**Table of maximum zone-centre phonon frequency without LO shift and band gap for crystals of space group P3m1 that contain sulfur**

The following table contains calculated values: the maximum zone-centre phonon frequency without LO shift and band gap of 12 crystals of space group P3m1 that contain sulfur, obtained with PBEsol in the unnamed code.

```
crystal       max. phonon at Γ, no LO shift (cm⁻¹)  band gap (eV)
Zn3CdSe2S2                                     331           1.24
MgCd5S6                                        362           1.29
Zn4Te2SeS                                      303           0.44
Cu6TeSeS4                                      337           0.00
Cd5HgS6                                        294           0.61
Hg3Te2S                                        238           0.00
Zn2Cd4SeS5                                     328           0.65
Hg6TeSeS4                                      271           0.00
CdSn2Se2S                                      198           0.00
AlAgS2                                         445           1.79
Ca3SiS                                         330           0.73
Zn2Cd2TeSe2S                                   304           0.00
```

In general, a higher maximum zone-centre phonon frequency without LO shift goes together with a larger band gap. Compare Cu6TeSeS4 with Cd5HgS6. The maximum zone-centre phonon frequency without LO shift is higher for Cu6TeSeS4 (337 cm⁻¹, against 294 cm⁻¹), while the band gap of Cu6TeSeS4 is smaller (0.00 eV, against 0.61 eV).

Some of these crystals exist only on paper, and calculations of this kind do not show whether all of them can be made.